## Mean nearest-neighbour distance and density of crystals that contain tin

The table below lists the mean nearest-neighbour distance and density of 10 crystals that contain tin, calculated with PBE in Quantum ESPRESSO 7.5. The mean atomic mass listed in the table follows from the formula of each crystal and does not depend on the calculations.

```
crystal,mean atomic mass (u),mean nearest-neighbour distance (Å),density (g/cm³)
TaSn (WC type),149.83,2.7996,8.576
AuSn3 (Cu3Au type),138.28,3.2804,9.199
Ge2SnTe3 (I4/mmm),107.80,2.9917,6.139
SiSn3 (P3m1),96.05,2.7103,4.950
GeSn (NiAs type),95.67,2.9318,6.306
SiGe2Sn3 (P3m1),88.25,2.5999,4.986
SiGe5Sn2 (P3m1),78.58,2.5214,4.943
SrSn2PbO6 (P4/mmm),62.82,2.2273,7.454
SiGeSn3C3 (R3m),61.61,2.1113,5.858
V12Si2GeSn (Fm-3),53.68,2.3922,6.518
```

Of the crystals in the table, AuSn3 has the largest mean nearest-neighbour distance, 3.2804 Å, and SiGeSn3C3 the smallest, 2.1113 Å. In most cases, a crystal with a higher mean atomic mass also has a larger mean nearest-neighbour distance, though this should be read as a tendency rather than a strict rule. TaSn is one case that doesn't fit. Its mean atomic mass of 149.83 u is higher than the 107.80 u of Ge2SnTe3. Its mean nearest-neighbour distance of 2.7996 Å is smaller than the 2.9917 Å of Ge2SnTe3.